### Results for crystals that contain silicon: minimum direct gaps

For 10 crystals that contain silicon, the minimum direct gaps were calculated with r2SCAN+rVV10 using VASP, and the results are given below. The crystal structures had been relaxed with r2SCAN+D3(BJ) before these calculations. Unlike the other columns, the mean atomic mass was obtained from the formula alone.

```
crystal,structure,mean atomic mass (u),minimum direct gap (eV)
SiGeS4,I4_1/a,38.16,1.8
Si3GeS8,I-42m,34.45,1.8
SiSe2,Ibam,62.01,2.3
SiF4,C2/c,20.82,8.8
SiBr4,P2_1/c,69.54,4.7
Zn2SiGeSe6,R3,70.53,0.7
SiGeO4,I4_1/a,27.45,4.4
SiPbAs2,R3m,96.28,0.5
Si3GeO8,I-42m,23.74,4.9
SiCl3,C2/m,33.61,5.5
```

As a tendency, the minimum direct gap was smaller for crystals with a higher mean atomic mass. SiBr4 and Si3GeS8 did not follow this tendency. SiBr4 had the higher mean atomic mass of the two (69.54 u against 34.45 u), but its minimum direct gap of 4.7 eV was larger than the 1.8 eV of Si3GeS8. Of all entries, the minimum direct gap of SiF4 was largest (8.8 eV), and that of SiPbAs2 was smallest (0.5 eV).